Computed mean nearest-neighbour distance and band gap for a set of crystals of space group I4/mcm

The table lists the mean nearest-neighbour distance and band gap of 13 crystals of space group I4/mcm, calculated with PBE in Quantum ESPRESSO. Mean atomic masses are taken from the formulas, not from the calculations.

```
crystal	mean nearest-neighbour distance (Å)	band gap (eV)	mean atomic mass (u)
GaInO3	2.010	0.473	47
AlBiO3	2.033	1.556	57
Cr5B3	2.087	0.000	37
BaPdF4	2.125	1.315	53
LuYO3	2.174	2.649	62
MnSi2	2.411	0.000	37
Al2Cu	2.538	0.000	39
KGe2Br5	2.711	2.114	73
Zr2Ni	2.714	0.000	80
In2Ni	2.751	0.000	96
TlS	2.842	0.000	118
NaAlTe2	2.857	1.252	76
KPb2Br5	3.055	3.004	107
```

- Where the mean atomic mass is higher, the mean nearest-neighbour distance is mostly larger too.
- An exception is AlBiO3. With a higher mean atomic mass than MnSi2 (57 u and 37 u), it has the smaller mean nearest-neighbour distance (2.033 Å and 2.411 Å).
- The largest mean nearest-neighbour distance in the table belongs to KPb2Br5 (3.055 Å), the smallest to GaInO3 (2.010 Å).